# Results for crystals of space group R3m: mean nearest-neighbour distance, effective electron mass and effective hole mass

The values of mean nearest-neighbour distance, effective electron mass and effective hole mass shown here for 16 crystals of space group R3m were obtained from calculations with PBE, run in CP2K.

```json
[
  {"crystal": "Mg2HfTiO6", "mean nearest-neighbour distance (Å)": 1.95, "electron mass (mₑ)": 0.4, "hole mass (mₑ)": 1.6},
  {"crystal": "Y2ZnO4", "mean nearest-neighbour distance (Å)": 2.12, "electron mass (mₑ)": 0.4, "hole mass (mₑ)": 2.6},
  {"crystal": "Li3NbTeS3", "mean nearest-neighbour distance (Å)": 2.41, "electron mass (mₑ)": 1.7, "hole mass (mₑ)": 1.9},
  {"crystal": "Si3Pb2C5", "mean nearest-neighbour distance (Å)": 1.97, "electron mass (mₑ)": 0.3, "hole mass (mₑ)": 0.4},
  {"crystal": "CaZn3O4", "mean nearest-neighbour distance (Å)": 2.02, "electron mass (mₑ)": 0.2, "hole mass (mₑ)": 1.0},
  {"crystal": "Al2Ga2InP5", "mean nearest-neighbour distance (Å)": 2.40, "electron mass (mₑ)": 0.1, "hole mass (mₑ)": 0.3},
  {"crystal": "Al4In3As3P4", "mean nearest-neighbour distance (Å)": 2.48, "electron mass (mₑ)": 0.1, "hole mass (mₑ)": 0.2},
  {"crystal": "Zn3AlInO6", "mean nearest-neighbour distance (Å)": 1.98, "electron mass (mₑ)": 0.2, "hole mass (mₑ)": 1.0},
  {"crystal": "VGaC2", "mean nearest-neighbour distance (Å)": 1.92, "electron mass (mₑ)": 0.6, "hole mass (mₑ)": 0.9},
  {"crystal": "Zn3Cd2S5", "mean nearest-neighbour distance (Å)": 2.40, "electron mass (mₑ)": 0.1, "hole mass (mₑ)": 0.4},
  {"crystal": "MgHgS2", "mean nearest-neighbour distance (Å)": 2.52, "electron mass (mₑ)": 0.1, "hole mass (mₑ)": 0.2},
  {"crystal": "Si3Sn2C5", "mean nearest-neighbour distance (Å)": 1.96, "electron mass (mₑ)": 0.3, "hole mass (mₑ)": 0.6},
  {"crystal": "Al2SbP", "mean nearest-neighbour distance (Å)": 2.47, "electron mass (mₑ)": 0.1, "hole mass (mₑ)": 0.2},
  {"crystal": "ZnS", "mean nearest-neighbour distance (Å)": 2.36, "electron mass (mₑ)": 0.2, "hole mass (mₑ)": 0.4},
  {"crystal": "ZrAlAg2BO6", "mean nearest-neighbour distance (Å)": 1.80, "electron mass (mₑ)": 0.4, "hole mass (mₑ)": 3.1},
  {"crystal": "GeSnTeS", "mean nearest-neighbour distance (Å)": 2.82, "electron mass (mₑ)": 0.2, "hole mass (mₑ)": 0.2}
]
```

Crystals with a larger mean nearest-neighbour distance tend to have a smaller effective hole mass, though not in every case. A departure from this pattern is seen for Li3NbTeS3 and Si3Pb2C5. Their mean nearest-neighbour distances are 2.41 Å and 1.97 Å, so Li3NbTeS3 has the larger mean nearest-neighbour distance, but the effective hole masses are 1.9 mₑ and 0.4 mₑ, so the effective hole mass of Li3NbTeS3 is larger. The largest mean nearest-neighbour distance in the table belongs to GeSnTeS (2.82 Å), the smallest to ZrAlAg2BO6 (1.80 Å). For Li3NbTeS3 and Zn3Cd2S5, the mean nearest-neighbour distance is nearly equal (2.41 Å against 2.40 Å), whereas the effective hole mass differs markedly (1.9 mₑ against 0.4 mₑ).